For 9 crystals of space group R3m, the table gives the band gaps as calculated with G0W0@LDA in ABINIT. Structural relaxation had been carried out separately, with r2SCAN. Unlike the other columns, the mean atomic mass is fixed by the formula alone.

| crystal | band gap (eV) | mean atomic mass (u) |
|---|---|---|
| KNbSe3 | 0.790 | 74 |
| TlGeI3 | 1.466 | 132 |
| RbGeI3 | 1.519 | 108 |
| KNbS3 | 1.558 | 46 |
| CsGeBr3 | 2.288 | 89 |
| CsGeCl3 | 3.538 | 62 |
| KNbO3 | 3.807 | 36 |
| NaNbO3 | 3.976 | 33 |
| LiBrO3 | 6.434 | 27 |

On the whole, the band gap falls as the mean atomic mass rises, though not in every case. An exception is RbGeI3: its mean atomic mass is higher than that of KNbSe3 (108 u against 74 u), yet its band gap is larger (1.519 eV against 0.790 eV).

Of the crystals listed, LiBrO3 has the largest band gap, at 6.434 eV, and KNbSe3 the smallest band gap, at 0.790 eV. Averaged over the 3 crystals that contain oxygen, the band gap is 4.739 eV, against 1.860 eV for the rest.